Calculated maximum shift of a host atom and defect formation energy of lithium interstitials

The 12 lithium interstitials considered here were each calculated with PET-MAD-S 1.6, using UPET, and their maximum shift of a host atom and defect formation energy are collected in the table.

```
crystal	crystal structure	defect	max. shift of a host atom (Å)	defect formation energy (eV)
LiPtF6	R-3	Li interstitial, cell of 33 atoms	0.17	-5.93
Al7Te10	R32	Li interstitial, cell of 35 atoms	0.25	-1.58
SnTe	rock salt	Li interstitial, cell of 33 atoms	0.25	-0.85
LiAgSe	P2_1	Li interstitial, cell of 25 atoms	1.28	-0.73
GaAlSb2	Pm	Li interstitial, cell of 25 atoms	0.10	-0.59
Ga2SbAs	R3m	Li interstitial, cell of 53 atoms	0.11	-0.47
Si	P6_3/mmc	Li interstitial, cell of 37 atoms	0.06	-0.36
Ga2PN	R3m	Li interstitial, cell of 29 atoms	0.19	0.11
Al2Ga3InN6	P3m1	Li interstitial, cell of 37 atoms	0.12	0.29
NbP	I4_1md	Li interstitial, cell of 37 atoms	0.17	0.76
ScN	rock salt	Li interstitial, cell of 33 atoms	0.20	2.45
MoSi2	P6_222	Li interstitial, cell of 28 atoms	0.30	4.46
```

No consistent tendency in the defect formation energy can be read from the maximum shift of a host atom for this set of crystals. The Li interstitial in LiAgSe shows the largest maximum shift of a host atom in the set, 1.28 Å, while the smallest maximum shift of a host atom, 0.06 Å, is found for the Li interstitial in Si. Only neutral defects are considered, and the energies refer to exchange of atoms with the pure elements.